Computed elastic constant C11, formation energy, density and transverse speed of sound of crystals of space group R3c

I calculated elastic constant C11, formation energy, density and transverse speed of sound for 10 crystals of space group R3c with SevenNet-0, using SevenNet. The results are collected in the table below.

| crystal | C11 (GPa) | formation energy (eV/atom) | density (g/cm³) | transverse speed of sound (km/s) |
|---|---|---|---|---|
| Ag3AsO3 | 85 | -0.56 | 7.292 | 1.61 |
| AlInS3 | 129 | -0.74 | 3.985 | 2.76 |
| HfZnO3 | 297 | -2.67 | 8.194 | 2.96 |
| GaInO3 | 278 | -1.70 | 6.705 | 2.97 |
| CdSnO3 | 267 | -1.45 | 7.117 | 2.97 |
| ZnSnO3 | 281 | -1.56 | 6.560 | 3.15 |
| AlInO3 | 326 | -2.25 | 5.969 | 3.69 |
| MgTiO3 | 271 | -2.97 | 3.782 | 4.13 |
| ZnSiO3 | 438 | -2.03 | 5.391 | 4.68 |
| ScAlO3 | 353 | -3.28 | 3.959 | 4.89 |

The highest transverse speed of sound in the table belongs to ScAlO3 (4.89 km/s), the lowest to Ag3AsO3 (1.61 km/s). Sorting by elastic constant C11 shows a tendency: the crystals with a higher elastic constant C11 mostly have a higher transverse speed of sound. An exception is HfZnO3: its elastic constant C11 (297 GPa) is higher than that of MgTiO3 (271 GPa), yet its transverse speed of sound (2.96 km/s) is lower than that of MgTiO3 (4.13 km/s).